## Density, formation energy and volume per atom for a set of crystals that contain germanium

The table lists the density, formation energy and volume per atom of 13 crystals that contain germanium. All values were calculated with r2SCAN in the unnamed plane-wave code.

| crystal | structure | density (g/cm³) | formation energy (eV/atom) | volume per atom (Å³) |
|---|---|---|---|---|
| GeSnO4 | Immm | 6.6 | −1.79 | 10.70 |
| WSiGe | C2/m | 11.1 | −0.08 | 14.23 |
| ZrPd6Si3Ge3 | P-6m2 | 8.4 | −0.36 | 15.78 |
| GeSnSe4 | P-42_1m | 5.4 | −0.06 | 25.78 |
| GeSnN2 | R-3m | 7.0 | 0.61 | 12.94 |
| Zr2SiGe | Pmmm | 6.2 | −0.60 | 18.85 |
| Ni4Ir4Si5Ge3 | Pm | 10.3 | −0.49 | 13.71 |
| Ga4GeSb2Te | I-42m | 5.4 | −0.23 | 27.70 |
| CuAg3Ge4P4S4 | R3m | 4.6 | −0.18 | 20.81 |
| Ge2SnPb | Pm | 6.5 | 0.17 | 30.12 |
| Ge3SnC4 | C2/m | 6.0 | 0.59 | 13.37 |
| Sr2ZrGeO6 | Fm-3m | 5.8 | −3.06 | 12.44 |
| RbGeI3 | cubic perovskite | 4.4 | −0.98 | 40.95 |

Knowing the volume per atom of a crystal here does not help predict its formation energy. The highest formation energy belongs to GeSnN2 (0.61 eV/atom). The lowest formation energy belongs to Sr2ZrGeO6 (−3.06 eV/atom). The 3 crystals that contain zirconium have a mean formation energy of −1.34 eV/atom. The others have a mean of −0.24 eV/atom.

The calculations cannot tell whether each crystal can be made. Some of them are known only from calculations.